Crystals that contain barium: densities

For 17 crystals that contain barium, the table gives the densities as calculated in VASP at the RPBE level. The mean atomic mass is not a calculated result. It follows directly from the formula.

```json
[
  {"crystal": "BaTiO3", "structure": "cubic perovskite", "mean atomic mass (u)": 46.6, "density (g/cm³)": 5.75},
  {"crystal": "BaSn2", "structure": "P-3m1", "mean atomic mass (u)": 124.9, "density (g/cm³)": 5.43},
  {"crystal": "Ba2IrO4", "structure": "I4/mmm", "mean atomic mass (u)": 75.8, "density (g/cm³)": 7.68},
  {"crystal": "BaTiO3", "structure": "P4mm", "mean atomic mass (u)": 46.6, "density (g/cm³)": 5.43},
  {"crystal": "BaS", "structure": "rock salt", "mean atomic mass (u)": 84.7, "density (g/cm³)": 4.02},
  {"crystal": "BaO", "structure": "NiAs type", "mean atomic mass (u)": 76.7, "density (g/cm³)": 5.73},
  {"crystal": "BaMoO3", "structure": "cubic perovskite", "mean atomic mass (u)": 56.3, "density (g/cm³)": 6.76},
  {"crystal": "BaZn2As2", "structure": "I4/mmm", "mean atomic mass (u)": 83.6, "density (g/cm³)": 5.63},
  {"crystal": "BaSn5", "structure": "P6/mmm", "mean atomic mass (u)": 121.8, "density (g/cm³)": 6.28},
  {"crystal": "BaO2", "structure": "I4/mmm", "mean atomic mass (u)": 56.4, "density (g/cm³)": 5.13},
  {"crystal": "Rb3Ba", "structure": "I4/mmm", "mean atomic mass (u)": 98.4, "density (g/cm³)": 1.78},
  {"crystal": "BaLiF3", "structure": "cubic perovskite", "mean atomic mass (u)": 40.3, "density (g/cm³)": 4.75},
  {"crystal": "BaZrB3", "structure": "cubic perovskite", "mean atomic mass (u)": 52.2, "density (g/cm³)": 4.12},
  {"crystal": "BaO", "structure": "rock salt", "mean atomic mass (u)": 76.7, "density (g/cm³)": 5.56},
  {"crystal": "BaTe", "structure": "rock salt", "mean atomic mass (u)": 132.5, "density (g/cm³)": 4.74},
  {"crystal": "BaZrO3", "structure": "cubic perovskite", "mean atomic mass (u)": 55.3, "density (g/cm³)": 5.90},
  {"crystal": "BaF2", "structure": "fluorite", "mean atomic mass (u)": 58.4, "density (g/cm³)": 4.46}
]
```

No clear trend links the mean atomic mass to the density across these crystals. For the 8 entries that contain oxygen, the mean density comes to 5.99 g/cm³. The other entries average 4.58 g/cm³. The density is highest for Ba2IrO4, at 7.68 g/cm³, and lowest for Rb3Ba, at 1.78 g/cm³.